Table of calculated minimum optical phonon frequency, maximum zone-centre phonon frequency without LO shift and density: crystals that contain oxygen

This memo collects calculated minimum optical phonon frequency, maximum zone-centre phonon frequency without LO shift and density for 12 crystals that contain oxygen. The calculations were run with MACE-MPA-0+D3(BJ) in MACE 0.3.16. Unlike the other columns, the mean atomic mass comes from the formula alone, not from the calculations.

```
crystal     structure  mean atomic mass (u)  min. optical phonon at Γ (cm⁻¹)  max. phonon at Γ, no LO shift (cm⁻¹)  density (g/cm³)
Si2GeSnO8        P3m1                  31.3                          -233.43                                1133.7            2.530
ZrTi2Pb3O9     P4/mmm                  63.5                          -195.12                                 785.7            8.020
Ba2Ti3PbO9     P4/mmm                  51.3                          -177.93                                 706.3            6.712
Y2SnPbO6          R32                  60.0                          -172.44                                 616.0            6.454
SrCaZr2O6      P4/mmm                  40.6                          -144.59                                 819.4            4.695
Li3SbO4         P-43m                  25.8                          -133.31                                 765.6            2.253
BaCaSn2O6       I-42m                  51.1                          -122.86                                 719.2            6.259
Ba4Sb2O        I4/mmm                 115.5                           -53.78                                 183.2            5.361
Ba2ScBiO6         R-3                  62.5                            15.92                                 702.2            6.929
Na2ZnSiO4      C222_1                  25.4                            37.64                                 932.3            3.286
CsLaAu4O8         I-4                  84.8                            83.71                                 608.9            9.295
Mg2Al3GaO8         Cm                  23.4                           132.62                                 807.4            3.831
```

At the upper end of the maximum zone-centre phonon frequency without LO shift values is Si2GeSnO8, with 1133.7 cm⁻¹. At the lower end is Ba4Sb2O, with 183.2 cm⁻¹. In most cases, a higher mean atomic mass goes together with a lower maximum zone-centre phonon frequency without LO shift. Comparing Si2GeSnO8 with Mg2Al3GaO8 shows an exception. The mean atomic mass of Si2GeSnO8 is higher (31.3 u against 23.4 u), while its maximum zone-centre phonon frequency without LO shift is higher (1133.7 cm⁻¹ against 807.4 cm⁻¹). Splitting the table by whether the crystals contain barium gives 4 crystals with a mean maximum zone-centre phonon frequency without LO shift of 577.7 cm⁻¹, and a mean of 808.6 cm⁻¹ for the rest. A negative entry among the phonon frequencies should be read as an imaginary frequency. It indicates that the structure is not stable in this form.